### Mean nearest-neighbour distance, lattice parameter c and density for crystals of space group Cmcm that contain tin

The table lists mean nearest-neighbour distance, lattice parameter c and density for 11 crystals of space group Cmcm that contain tin, calculated with PBE in GPAW.

\begin{tabular}{lrrr}
\hline
crystal & mean nearest-neighbour distance (Å) & c (Å) & density (g/cm³) \\
\hline
NiCu2Sn & 2.593 & 4.3116 & 9.04 \\
CaSn & 3.107 & 4.3916 & 4.30 \\
CuAgAu2Sn2 & 2.763 & 5.9498 & 11.14 \\
Ge3Sn & 2.537 & 4.2432 & 5.20 \\
ZrSnH3 & 1.964 & 5.6928 & 5.94 \\
YGeSn & 3.002 & 6.2407 & 6.49 \\
NiAgAu2Sn2 & 2.754 & 5.8430 & 11.15 \\
BaSn & 3.332 & 4.7253 & 5.27 \\
Ti3Sn & 2.835 & 4.7456 & 6.06 \\
CoSnH3 & 1.477 & 4.7834 & 5.41 \\
VSnH3 & 1.789 & 5.8715 & 5.70 \\
\hline
\end{tabular}

In this table the mean nearest-neighbour distance and the lattice parameter c show no clear relation. The largest mean nearest-neighbour distance belongs to BaSn (3.332 Å), the smallest to CoSnH3 (1.477 Å).